The table below lists the net spin moment per atom, surface energy and band gap of 8 films that contain gadolinium. All values were calculated with PBEsol in the unnamed code.

| crystal | crystal structure | film | net moment per atom (μB) | surface energy (J/m²) | band gap (eV) |
|---|---|---|---|---|---|
| GdMgGa(10-10) | P-62m | 18.8 Å | 2.411 | 1.341 | 0.0 |
| GdS(110) | rock salt | 9.8 Å | 3.502 | 1.251 | 0.0 |
| GdPt3(111) | Cu3Au type | 11.8 Å | 1.764 | 1.761 | 0.0 |
| GdNbO4(101) | I4_1/a | 9.4 Å | 1.167 | 1.054 | 2.9 |
| Gd2O3(11-20) | P-3m1 | 5.6 Å | 2.800 | 1.461 | 1.7 |
| GdGaO3(001) | C2/m | 5.8 Å | 1.400 | 1.412 | 1.9 |
| Gd2SeO2(10-11) | P-3m1 | 6.0 Å | 2.800 | 1.465 | 0.0 |
| GdScO3(001) | Pnma | 8.2 Å | 1.400 | 1.395 | 2.9 |

Among these crystals, the net spin moment per atom is largest for GdS(110) and smallest for GdNbO4(101), with values of 3.502 μB and 1.167 μB respectively. The table suggests an inverse connection between net spin moment per atom and band gap. Crystals with a larger net spin moment per atom usually show a smaller band gap. Not every crystal fits this picture. For Gd2O3(11-20) the net spin moment per atom is 2.800 μB, which is larger than the 1.764 μB of GdPt3(111), but for GdPt3(111) the band gap is 0.0 eV, and that of Gd2O3(11-20), 1.7 eV, is larger.